Calculated maximum shift of a host atom and defect formation energy of point defects in crystals that contain arsenic

Here we look at 16 point defects in crystals that contain arsenic. Their maximum shift of a host atom and defect formation energy, given in the table, come from calculations with PBEsol carried out in the unnamed code.

```json
[
  {"crystal": "Ni2SbAs", "crystal structure": "P-6m2", "defect": "As interstitial, cell of 33 atoms", "max. shift of a host atom (Å)": 2.08, "defect formation energy (eV)": 2.919},
  {"crystal": "AlIn4As2P3", "crystal structure": "R3m", "defect": "P vacancy (next to 4 In), cell of 29 atoms", "max. shift of a host atom (Å)": 0.61, "defect formation energy (eV)": 2.209},
  {"crystal": "CaMgZn4As4", "crystal structure": "P2/m", "defect": "Cu interstitial, cell of 31 atoms", "max. shift of a host atom (Å)": 0.61, "defect formation energy (eV)": 1.378},
  {"crystal": "Ge3As4", "crystal structure": "P31c", "defect": "As vacancy (site 3 of 4), cell of 27 atoms", "max. shift of a host atom (Å)": 0.60, "defect formation energy (eV)": 1.059},
  {"crystal": "AlGa2InAs4", "crystal structure": "P-4m2", "defect": "As vacancy (next to 2 Ga and 2 In), cell of 63 atoms", "max. shift of a host atom (Å)": 0.57, "defect formation energy (eV)": 2.459},
  {"crystal": "Al5As3P2", "crystal structure": "R3m", "defect": "As vacancy (site 3 of 3), cell of 39 atoms", "max. shift of a host atom (Å)": 0.53, "defect formation energy (eV)": 3.698},
  {"crystal": "GeSnAsP", "crystal structure": "Cm", "defect": "Sn-on-P antisite, cell of 36 atoms", "max. shift of a host atom (Å)": 0.45, "defect formation energy (eV)": 0.372},
  {"crystal": "GaAs", "crystal structure": "Cmc2_1", "defect": "Ga vacancy, +1% biaxial strain in the (10-10) plane, cell of 31 atoms", "max. shift of a host atom (Å)": 0.30, "defect formation energy (eV)": 2.580},
  {"crystal": "Al3B2AsP4", "crystal structure": "R3m", "defect": "B-on-Al antisite (site 3 of 3), cell of 40 atoms", "max. shift of a host atom (Å)": 0.30, "defect formation energy (eV)": 0.577},
  {"crystal": "Al3InSbAs2P", "crystal structure": "Amm2", "defect": "Sb-on-P antisite, cell of 32 atoms", "max. shift of a host atom (Å)": 0.22, "defect formation energy (eV)": 1.116},
  {"crystal": "Ga4In3Sb6As", "crystal structure": "Cm", "defect": "Ga-on-In antisite (site 3 of 3), cell of 28 atoms", "max. shift of a host atom (Å)": 0.15, "defect formation energy (eV)": -0.139},
  {"crystal": "Ta5As4", "crystal structure": "I4/m", "defect": "Ta vacancy (13-fold site), cell of 26 atoms", "max. shift of a host atom (Å)": 0.13, "defect formation energy (eV)": 1.970},
  {"crystal": "PtSbAs", "crystal structure": "P2_13", "defect": "As-on-Pt antisite, cell of 48 atoms", "max. shift of a host atom (Å)": 0.13, "defect formation energy (eV)": 2.577},
  {"crystal": "Ga2In3As3P2", "crystal structure": "R3m", "defect": "P-on-Ga antisite (next to 4 As), cell of 30 atoms", "max. shift of a host atom (Å)": 0.08, "defect formation energy (eV)": 2.191},
  {"crystal": "Al4Ga3AsP6", "crystal structure": "R3m", "defect": "Cu interstitial, cell of 57 atoms", "max. shift of a host atom (Å)": 0.07, "defect formation energy (eV)": 1.582},
  {"crystal": "Ga2AsP", "crystal structure": "Pm", "defect": "Cu interstitial, cell of 25 atoms", "max. shift of a host atom (Å)": 0.06, "defect formation energy (eV)": 1.842}
]
```

No clear connection between the maximum shift of a host atom and the defect formation energy can be read from these values. The defect formation energy is highest for the As vacancy in Al5As3P2, at 3.698 eV, and lowest for the Ga-on-In antisite in Ga4In3Sb6As, at -0.139 eV.

In what follows the defects are neutral, and the energies assume that atoms are exchanged with the pure elements.